### Table of mean nearest-neighbour distance and surface energy for films that contain sulfur

The following 10 films that contain sulfur are shown with mean nearest-neighbour distance and surface energy. The calculations used PET-OMat-S and were run in UPET 0.3.1.

| crystal | crystal structure | film | mean nearest-neighbour distance (Å) | surface energy (J/m²) |
|---|---|---|---|---|
| ZnCuS4(001) | P2_1/c | 11.9 Å | 2.186 | 0.2 |
| Zn3BeSeS3(11-20) | P3m1 | 9.4 Å | 2.247 | 0.2 |
| CuAgS2(010) | P2_1/c | 7.0 Å | 2.266 | 0.4 |
| ZnS(001) | P4_2/mnm | 7.6 Å | 2.272 | 0.4 |
| MgZn2HgS4(11-20) | P3m1 | 3.9 Å | 2.328 | 0.3 |
| Zn5TeS4(100) | I-4m2 | 5.9 Å | 2.342 | 0.4 |
| YS2(010) | C2/m | 4.3 Å | 2.426 | 0.6 |
| Hf2P2S(10-11) | P-3m1 | 9.3 Å | 2.490 | 0.9 |
| CdS(11-20) | wurtzite | 6.2 Å | 2.508 | 0.3 |
| Hg2SeS(11-20) | P3m1 | 4.3 Å | 2.515 | 0.1 |

The mean nearest-neighbour distance ranges from 2.186 Å for ZnCuS4(001) to 2.515 Å for Hg2SeS(11-20). The surface energy and the mean nearest-neighbour distance show no clear relation here.